Maximum shift of a host atom and outward shift of the neighbours of point defects in crystals that contain oxygen

Listed below are 8 point defects in crystals that contain oxygen. Their maximum shift of a host atom and outward shift of the neighbours were calculated in LAMMPS with rigid-ion Morse.

```
crystal,crystal structure,defect,max. shift of a host atom (Å),mean outward shift of neighbours (Å)
Mg5ZnO6,C2/m,"Zn-on-Mg antisite (site 1 of 3), cell of 24 atoms",0.013,-0.01
Mg7ZnO8,Cmmm,"Zn-on-Mg antisite (site 4 of 4), cell of 64 atoms",0.016,-0.02
Mg2ZnO3,I4/mmm,"Mg-on-Zn antisite, +0.75% biaxial strain in the (001) plane, cell of 30 atoms",0.019,0.02
Mg3ZnO4,P-6m2,"Zn-on-Mg antisite (site 1 of 2), cell of 32 atoms",0.019,-0.02
MgMnO2,P2_1/m,"Mn-on-Mg antisite (site 2 of 2), cell of 32 atoms",0.038,0.04
SiGe2SnO8,P2,"Si-on-Ge antisite (site 1 of 2), cell of 24 atoms",0.160,-0.01
Zr3GeO8,I-42m,"Zr-on-Ge antisite, cell of 48 atoms",0.276,0.27
ZrSiO4,I4_1/a,"Si-on-Zr antisite, cell of 24 atoms",0.286,-0.03
```

The Si-on-Zr antisite in ZrSiO4 has the largest maximum shift of a host atom (0.286 Å), and the Zn-on-Mg antisite in Mg5ZnO6 has the smallest maximum shift of a host atom (0.013 Å). Outward shift of the neighbours shows no clear dependence on maximum shift of a host atom among these crystals. The 5 crystals that contain magnesium have a mean maximum shift of a host atom of 0.021 Å, the others 0.241 Å.